### Formation energy, volume per atom, effective electron mass and density computed for crystals of space group I4/mmm

For 6 crystals of space group I4/mmm we compute the formation energy, volume per atom, effective electron mass and density with PBE, using VASP 6.6.1, and collect the results in the table below.

| crystal | formation energy (eV/atom) | volume per atom (Å³) | electron mass (mₑ) | density (g/cm³) |
|---|---|---|---|---|
| Ba4Zr2SnPbO12 | -2.614 | 15.3 | 0.255 | 6.76 |
| ZnPb2S3 | -0.472 | 24.9 | 0.218 | 6.41 |
| YAl2GaN4 | -0.771 | 10.8 | 0.196 | 5.17 |
| Li2MgSb2O7 | -1.664 | 11.8 | 0.342 | 4.60 |
| SrPb2Cl6 | -1.463 | 34.5 | 1.019 | 3.82 |
| Cs2NaAuCl6 | -1.319 | 32.7 | 1.801 | 3.55 |

A larger volume per atom tends to go with a larger effective electron mass in this table. Compare ZnPb2S3 with Li2MgSb2O7. The volume per atom of ZnPb2S3 is larger (24.9 Å³ against 11.8 Å³), while its effective electron mass is smaller (0.218 mₑ against 0.342 mₑ). For the volume per atom, SrPb2Cl6 marks the upper end of the table at 34.5 Å³, and YAl2GaN4 marks the lower end at 10.8 Å³.